**Computed band gap and energy above the bulk for a set of sheets that contain selenium**

The following table contains calculated values of band gap and energy above the bulk for 13 sheets that contain selenium. The calculations were carried out in GPAW with LDA.

| crystal | form | band gap (eV) | energy above the bulk (J/m²) |
|---|---|---|---|
| YGaSe3 | 2 layers | 0.00 | 0.378 |
| PtSe2 | 4 layers | 0.00 | 0.435 |
| HfTeSe | 2 layers | 0.00 | 0.246 |
| ZrSe2 | 2 layers | 0.15 | 0.266 |
| HfSe2 | 2 layers | 0.22 | 0.241 |
| HfSeS | 2 layers | 0.43 | 0.224 |
| GaInTeSe | 3 layers | 0.86 | 0.164 |
| WSe2 | 4 layers | 0.98 | 0.211 |
| InSe | 2 layers | 1.07 | 0.161 |
| MoSe2 | 2 layers | 1.10 | 0.214 |
| Ga2TeSe | single layer | 1.25 | 0.157 |
| Al2SeS | 4 layers | 1.38 | 0.133 |
| AlSe | 2 layers | 1.55 | 0.131 |

It can be seen that energy above the bulk and band gap mostly run in opposite directions: the crystals with a higher energy above the bulk usually have a smaller band gap. An exception to this tendency is formed by MoSe2 and GaInTeSe. The energy above the bulk of MoSe2 is higher (0.214 J/m² against 0.164 J/m²), yet its band gap (1.10 eV) is larger than that of GaInTeSe (0.86 eV). For PtSe2, the energy above the bulk is highest in the table, at 0.435 J/m². For AlSe, it is lowest, at 0.131 J/m².